For 8 crystals with the zinc-blende structure, the elastic constant C12 and Poisson's ratio listed in the table are results of calculations carried out with UPET at the PET-OMAD-S level.

```
crystal  C12 (GPa)  Poisson's ratio
GaAs          46.9             0.25
AlSb          34.0             0.24
BSb           64.6             0.21
GaP           58.1             0.26
TiC          140.9             0.36
ZnTe          39.2             0.29
MgSe          40.2             0.38
HgTe          34.9             0.39
```

The elastic constant C12 spans the range from 34.0 GPa for AlSb to 140.9 GPa for TiC. Knowing the Poisson's ratio of a crystal in this set says little about its elastic constant C12, since the two vary without any evident pattern.